Crystals that contain oxygen and their mean nearest-neighbour distance, density of states near the Fermi level and band gap

Calculated values of mean nearest-neighbour distance, density of states near the Fermi level and band gap are reported here for 9 crystals that contain oxygen. They were obtained with VASP at the PBEsol level.

```
crystal	mean nearest-neighbour distance (Å)	DOS within 0.2 eV of the Fermi level (states/eV per atom)	band gap (eV)
NaLiO4 (P2/m)	1.616	0.9	0.00
Y2TiAlO6 (P4/mmm)	2.013	0.4	0.00
Sr2PtS2O2 (I4/mmm)	2.342	0.6	0.00
PtWO4 (Cmmm)	1.966	0.4	0.00
ScSn2BiO6 (Amm2)	2.071	0.4	0.00
SrCaHfRuO6 (I-4)	2.088	0.3	0.00
BaY2PdO5 (Immm)	2.211	0.5	0.00
SrCrInO4 (I4mm)	2.021	0.3	0.00
Zn3SiO (Imma)	2.216	0.2	0.00
```

No clear relation between the mean nearest-neighbour distance and the density of states near the Fermi level is apparent in this table. BaY2PdO5 (2.211 Å) and Zn3SiO (2.216 Å) differ little in mean nearest-neighbour distance. Their densities of states near the Fermi level, 0.5 states/eV per atom and 0.2 states/eV per atom, are however clearly distinct. Sr2PtS2O2 shows the largest mean nearest-neighbour distance of all entries, 2.342 Å. At the other end of the range lies NaLiO4, with 1.616 Å.